The table below lists the Fermi velocity and density of 8 crystals that contain palladium, as they were calculated with PBEsol in CP2K.

```
crystal,structure,mean Fermi velocity (×10⁵ m/s),density (g/cm³)
PdPtSi,half-Heusler,6.2,11.904
LuPd2Pb,Heusler,6.3,12.827
ZnPd,CsCl type,6.5,10.318
CuAgPdGe,F-43m,7.4,9.799
MnPdSb,half-Heusler,7.7,7.931
ZnIn2Pd,Pmm2,8.5,8.951
LiMgHgPd,F-43m,9.7,8.356
AlCuPd2,I4/mmm,9.9,9.281
```

The highest density in the table was that of LuPd2Pb, 12.827 g/cm³, and the lowest was that of MnPdSb, 7.931 g/cm³. Crystals with a higher Fermi velocity tended to have a lower density. An exception was found in AlCuPd2 and MnPdSb. Although the Fermi velocity was higher for AlCuPd2 (9.9 ×10⁵ m/s) than for MnPdSb (7.7 ×10⁵ m/s), the density of AlCuPd2 was higher: 9.281 g/cm³ against 7.931 g/cm³.